Minimum direct gaps of crystals that contain oxygen

For 13 crystals that contain oxygen, the table gives the minimum direct gaps as obtained from LDA calculations carried out with SIESTA. These calculations start from structures relaxed with r2SCAN, not with the method used for the properties themselves. The mean atomic mass is simply obtained from the formula, whereas the other values come from the calculations.

```
crystal    structure  mean atomic mass (u)  minimum direct gap (eV)
BaSrHf2O6     P4/mmm                    68                      3.8
BaSrP2O6          Cm                    38                      0.8
Sr2ZrHfO6      Fm-3m                    54                      3.3
SrHfO3        I4/mcm                    63                      4.0
MgHf2O5         Cmcm                    58                      4.8
TaRhO4        I4_1md                    58                      0.7
Sr2NbInO6     P4/mmm                    48                      1.7
HfPbO3        I4/mcm                    87                      2.3
Ba2ScTaO6      Fm-3m                    60                      2.9
Mg7ZnO8         P2/m                    23                      3.9
ZrHf2SiO8      P-42m                    50                      3.8
ScNbPb2O6     P4/mmm                    65                      1.4
Y4PIO4          C2/m                    58                      0.6
```

- The mean atomic mass does not follow the minimum direct gap in any recognisable way here.
- If we separate the 6 crystals that contain hafnium from the others, their mean minimum direct gap is 3.7 eV against 1.7 eV.
- The minimum direct gap ranges from 0.6 eV for Y4PIO4 to 4.8 eV for MgHf2O5.